Calculated change in volume per atom and distance to the site's neighbours of point defects in crystals that contain silicon

Calculations with PBEsol in the unnamed code give the change in volume per atom and distance to the site's neighbours of the 11 point defects in crystals that contain silicon listed below.

\begin{tabular}{lrrrr}
\hline
crystal & crystal structure & defect & change in volume (\%) & mean distance to neighbours (Å) \\
\hline
MoSi3C4 & P3m1 & Al-doped, cell of 32 atoms & 0.99 & 1.986 \\
Si9Ge & Cm & 11.1\% B & -9.03 & 2.057 \\
Si5Ge5C2 & Pm & Sb-doped, cell of 48 atoms & 3.71 & 2.558 \\
Pt2Si & P-62m & 5.56\% Ge & 0.41 & 2.558 \\
Ca3SiO & Imma & P-doped, cell of 30 atoms & 6.97 & 2.575 \\
Si7Sn5 & Cm & 4.76\% As & 0.43 & 2.676 \\
Ru4Si3Ge & R3 & B-doped, cell of 32 atoms & -1.13 & 2.679 \\
PtSi & Pnma & 12.5\% Sn & 3.92 & 2.742 \\
TiNb2MoSi8 & C222 & Ga-doped, cell of 24 atoms & 0.70 & 2.831 \\
ZrCo2Si2 & I4/mmm & Na-doped, cell of 25 atoms & 0.96 & 2.966 \\
Sr3SiO & Imma & Sn-doped, cell of 40 atoms & 0.78 & 3.583 \\
\hline
\end{tabular}

Of all entries, Sn-doped Sr3SiO shows the largest distance to the site's neighbours and Al-doped MoSi3C4 the smallest distance to the site's neighbours. In this table, the distance to the site's neighbours and the change in volume per atom show no clear relation. For Pt2Si with 5.56% Ge and P-doped Ca3SiO, the distances to the site's neighbours almost match at 2.558 Å and 2.575 Å, yet the changes in volume per atom are clearly apart, 0.41 % against 6.97 %.